### Debye temperature and longitudinal speed of sound calculated for crystals of space group P-3m1

The following table reports calculated Debye temperature and longitudinal speed of sound for 12 crystals of space group P-3m1, obtained with MACE-MPA-0 in MACE.

\begin{tabular}{lrr}
\hline
crystal & elastic Debye temperature (K) & longitudinal speed of sound (km/s) \\
\hline
MgCdTe2 & 171 & 3.40 \\
Ba3Nb2SnO9 & 335 & 4.85 \\
Mg3AsP & 274 & 5.21 \\
PtRu5 & 503 & 6.38 \\
Ca2ZnO3 & 441 & 6.47 \\
Li2HfN2 & 633 & 6.61 \\
Al3Co2 & 555 & 7.05 \\
Re2WO9 & 558 & 7.25 \\
HfTi2N3 & 639 & 7.32 \\
CrMo3C2N2 & 685 & 8.45 \\
ScAl2GaO6 & 727 & 8.68 \\
YSc2N3 & 774 & 8.88 \\
\hline
\end{tabular}

The longitudinal speed of sound ranges from 3.40 km/s for MgCdTe2 to 8.88 km/s for YSc2N3. In general, the longitudinal speed of sound increases with the Debye temperature, so that a higher Debye temperature mostly goes along with a higher longitudinal speed of sound. For Ba3Nb2SnO9 and Mg3AsP the trend is reversed: Ba3Nb2SnO9 has the higher Debye temperature of the two (335 K against 274 K), while its longitudinal speed of sound is lower (4.85 km/s against 5.21 km/s).